We used VASP with PBEsol to calculate the density of states near the Fermi level and work function of 13 films with (10-11) faces. The table shows what came out.

```
crystal            crystal structure                     film  DOS within 0.2 eV of the Fermi level (states/eV per atom)  work function (eV)
Te6S(10-11)                        –   15 Å, S at the surface                                                      0.435                 6.0
Cu3Pt2(10-11)                   R-3m                    4.6 Å                                                      0.896                 5.2
Ni4Pd(10-11)                    R-3m                    4.4 Å                                                      1.819                 5.0
Fe2Ni3(10-11)                   R-3m                    4.3 Å                                                      1.312                 4.7
NiCu4(10-11)                    R-3m                    8.6 Å                                                      0.545                 4.7
Al3Ni2(10-11)                   R-3m                    7.1 Å                                                      0.608                 4.4
AlCu4(10-11)                    R-3m                    6.8 Å                                                      0.319                 4.3
Mo2N(10-11)                     R-3m                    7.4 Å                                                      0.661                 4.0
Zr(10-11)                        hcp                   12.1 Å                                                      1.405                 3.9
Zr13Sn2O10(10-11)                  –  12 Å, Sn at the surface                                                      0.316                 3.7
TiO(10-11)                         –    7 Å, O at the surface                                                      0.550                 3.5
Ti3O2(10-11)                    R-3c                    6.3 Å                                                      0.729                 3.0
Y2C(10-11)                         –    9 Å, Y at the surface                                                      1.039                 2.7
```

Looking at the density of states near the Fermi level, the two ends are Ni4Pd(10-11) (1.819 states/eV per atom) and Zr13Sn2O10(10-11) (0.316 states/eV per atom). The work function and the density of states near the Fermi level do not seem to be connected in any clear way here.